Here we collect 10 point defects in crystals that contain chlorine together with their maximum shift of a host atom and maximum atomic spin moment. Every value was calculated with PBEsol, using GPAW.

```
crystal	crystal structure	defect	max. shift of a host atom (Å)	max. spin moment of an atom (μB)
Cs6BrCl5	Cmmm	Cl vacancy (site 2 of 3), cell of 23 atoms	0.0	0.006
K2BrCl	P4/mmm	Br vacancy, cell of 31 atoms	0.0	0.008
BaHCl	P4/nmm	Cl vacancy, cell of 23 atoms	0.0	0.015
BaClF	P4/nmm	Cl vacancy, cell of 23 atoms	0.0	0.016
Cs2HfCl6	Fm-3m	Cs vacancy, cell of 35 atoms	0.0	0.020
LiCl	Immm	Li interstitial, +1.6% biaxial strain in the (110) plane, cell of 33 atoms	0.6	0.046
CdCl2	–	Cl vacancy, sheet, cell of 35 atoms	0.2	0.052
Cs2NaCl3	P-3m1	Na vacancy, cell of 23 atoms	0.2	0.057
CsCl	rock salt	Cl interstitial, cell of 33 atoms	0.2	0.191
Li6ZnCl8	Fm-3m	Cl interstitial, cell of 31 atoms	1.8	0.256
```

As a rule of thumb, a larger maximum atomic spin moment goes with a larger maximum shift of a host atom in this table, with some exceptions. One exception: the Na vacancy in Cs2NaCl3 has a larger maximum atomic spin moment than the Li interstitial in LiCl (0.057 μB against 0.046 μB), while its maximum shift of a host atom is smaller (0.2 Å against 0.6 Å). Of all the crystals in the table, the Cl interstitial in Li6ZnCl8 has the largest maximum atomic spin moment, 0.256 μB, and the Cl vacancy in Cs6BrCl5 the smallest, 0.006 μB.